Ionisation energy, electron affinity and band gap of films that contain gallium

The following 7 films that contain gallium are listed with their ionisation energy, electron affinity and band gap, as calculated in VASP with HSEsol. The calculations use structures relaxed earlier with PBEsol.

<table>
<tr><th>crystal</th><th>crystal structure</th><th>film</th><th>ionisation energy (eV)</th><th>electron affinity (eV)</th><th>band gap (eV)</th></tr>
<tr><td>GaInBP3(11-20)</td><td>P3m1</td><td>5.6 Å</td><td>5.408</td><td>4.826</td><td>0.582</td></tr>
<tr><td>Ga4InSbAs4(11-20)</td><td>R3m</td><td>6.2 Å</td><td>5.311</td><td>4.608</td><td>0.703</td></tr>
<tr><td>AlGaInAs3(11-20)</td><td>P3m1</td><td>10.3 Å</td><td>5.526</td><td>4.159</td><td>1.367</td></tr>
<tr><td>GaCuSe2(110)</td><td>I-42d</td><td>7.9 Å</td><td>5.936</td><td>3.861</td><td>2.076</td></tr>
<tr><td>GaAlSb2(11-20)</td><td>R3m</td><td>4.3 Å</td><td>5.441</td><td>3.626</td><td>1.815</td></tr>
<tr><td>GaAs(110)</td><td>zinc blende</td><td>4.0 Å</td><td>5.705</td><td>3.485</td><td>2.220</td></tr>
<tr><td>Ga3AlN4(010)</td><td>Cm</td><td>7.9 Å</td><td>6.623</td><td>3.410</td><td>3.213</td></tr>
</table>

Electron affinity and band gap tend to move in opposite directions: where electron affinity is larger, band gap is mostly smaller. One exception: GaCuSe2(110), with electron affinity 3.861 eV, has a band gap of 2.076 eV, while GaAlSb2(11-20), with electron affinity 3.626 eV, has 1.815 eV. So GaCuSe2(110) has the larger electron affinity but its band gap is larger. Of the crystals listed, 3 contain indium. Their mean band gap is 0.884 eV, against 2.331 eV for the others.